LAMMPS 22 Jul 2025 was used with rigid-ion Morse to calculate mean nearest-neighbour distance and surface energy. The calculations cover 8 films with (001) faces. The table below gives the results.

| crystal | crystal structure | film | mean nearest-neighbour distance (Å) | surface energy (J/m²) |
|---|---|---|---|---|
| SrO(001) | rock salt | 7.7 Å | 2.5726 | 0.59 |
| Ba2SnO4(001) | I4/mmm | 13.4 Å | 2.2689 | 0.62 |
| SnO2(001) | Fd-3m | 11.2 Å | 2.0319 | 1.31 |
| ZnSn2O5(001) | Cmcm | 15.4 Å | 1.9651 | 2.00 |
| GeSnO4(001) | P2_1/c | 10.2 Å | 1.8717 | 1.95 |
| GeO2(001) | I4_1/amd | 4.6 Å | 1.8562 | 1.62 |
| ScAlO3(001) | C2/m | 17.3 Å | 1.7919 | 2.27 |
| SiO2(001) | rutile | 4.0 Å | 1.5872 | 2.76 |

In this table, a higher surface energy tends to go with a smaller mean nearest-neighbour distance. The tendency has exceptions. Compare ZnSn2O5(001) with GeO2(001). The surface energy is 2.00 J/m² for ZnSn2O5(001) and 1.62 J/m² for GeO2(001), so it is higher for ZnSn2O5(001). The mean nearest-neighbour distance is 1.9651 Å for ZnSn2O5(001) and 1.8562 Å for GeO2(001), which is larger for ZnSn2O5(001). The mean nearest-neighbour distance ranges from 1.5872 Å for SiO2(001) to 2.5726 Å for SrO(001).